# Minimum direct gaps of crystals that contain tin

For 12 crystals that contain tin, the minimum direct gaps shown below come from calculations with rSCAN, run in GPAW. Structural relaxation was done beforehand, with r2SCAN. Of all the numbers in the table, only the mean atomic mass is fixed by the formula instead of calculated.

| crystal | structure | mean atomic mass (u) | minimum direct gap (eV) |
|---|---|---|---|
| SnPbSeS | R3m | 109 | 0.241 |
| KSnAs | P6_3mc | 78 | 0.662 |
| Si3Ge4Sn | Cm | 62 | 0.216 |
| Cu2ZnSnS4 | I-42m | 55 | 0.341 |
| Cu2ZnSnS4 | I-4 | 55 | 0.481 |
| SnO2 | rutile | 50 | 1.731 |
| KBaNbSnO6 | F-43m | 48 | 3.793 |
| ZrTiSn2O6 | P4/mmm | 47 | 1.931 |
| SnF3 | Fm-3m | 44 | 3.910 |
| Si3SnC2 | P321 | 38 | 1.604 |
| Li2SnN2 | P-3m1 | 32 | 2.746 |
| Si2SnO6 | C222 | 30 | 3.991 |

Where the mean atomic mass is higher, the minimum direct gap is mostly smaller. Not every pair fits. With a mean atomic mass of 48 u, KBaNbSnO6 is ahead of Si3SnC2 at 38 u, but its minimum direct gap of 3.793 eV is larger than the 1.604 eV of Si3SnC2. Likewise, the mean atomic mass of KSnAs is higher than that of Cu2ZnSnS4 (I-42m), 78 u compared with 55 u, and still its minimum direct gap is larger: 0.662 eV for KSnAs, 0.341 eV for Cu2ZnSnS4 (I-42m). Looking at minimum direct gap alone, Si2SnO6 leads with 3.991 eV, and Si3Ge4Sn trails with 0.216 eV. On average, the minimum direct gap comes to 0.354 eV for the 3 crystals that contain sulfur, and to 2.287 eV for the rest. A word of caution: calculations like these do not show that each crystal can be made, and some have never existed outside of paper.